## Computed ionisation energy and minimum direct gap, films that contain phosphorus

Calculations with PBEsol in VASP gave the ionisation energy and minimum direct gap of the 20 films that contain phosphorus in this table. The structures had been relaxed beforehand with a different method, PBE.

```
crystal	crystal structure	film	ionisation energy (eV)	minimum direct gap (eV)
K3P(0001)	P6_3/mmc	20.3 Å	2.11	0.3
In3SbP2(100)	I-4m2	6.6 Å	4.73	0.6
P2Te3(010)	Pnma	5.8 Å	4.81	0.5
In4SbAsP2(010)	Cm	10.9 Å	4.92	0.7
InBP2(11-20)	R3m	7.4 Å	5.03	0.7
GaIn2As2P(11-20)	P3m1	8.4 Å	5.08	1.0
InP(10-10)	wurtzite	14.6 Å	5.17	0.8
AlInAsP(11-20)	R3m	10.3 Å	5.21	1.1
ZnGeP2(110)	I-42d	7.8 Å	5.34	1.1
AlIn4P5(11-20)	R3m	6.2 Å	5.36	0.8
Al4SbAsP2(010)	Cm	8.1 Å	5.37	1.3
Ga2AsP(11-20)	P3m1	7.9 Å	5.37	1.7
AlInP2(11-20)	R3m	10.1 Å	5.47	1.4
Al2In3P5(11-20)	R3m	6.1 Å	5.48	0.7
Al2AsP(11-20)	P3m1	9.9 Å	5.59	1.8
Al3B2P5(100)	Imm2	3.6 Å	5.66	1.8
AlP(110)	zinc blende	15.6 Å	5.71	1.6
Al2GaIn2P5(11-20)	R3m	4.0 Å	5.73	2.1
Al2PN(11-20)	R3m	3.5 Å	5.90	2.8
AlPO4(001)	P2_1	4.5 Å	8.28	5.5
```

At 8.28 eV, the ionisation energy of AlPO4(001) is the highest. At 2.11 eV, that of K3P(0001) is the lowest. Where the minimum direct gap is larger, the ionisation energy tends to be higher as well. AlInAsP(11-20) and Al2In3P5(11-20) go against it. Although the minimum direct gap of AlInAsP(11-20) (1.1 eV) is larger than that of Al2In3P5(11-20) (0.7 eV), its ionisation energy (5.21 eV) is lower than the 5.48 eV of Al2In3P5(11-20). For the 11 crystals that contain aluminium, the mean ionisation energy is 5.80 eV. For the rest it is 4.73 eV.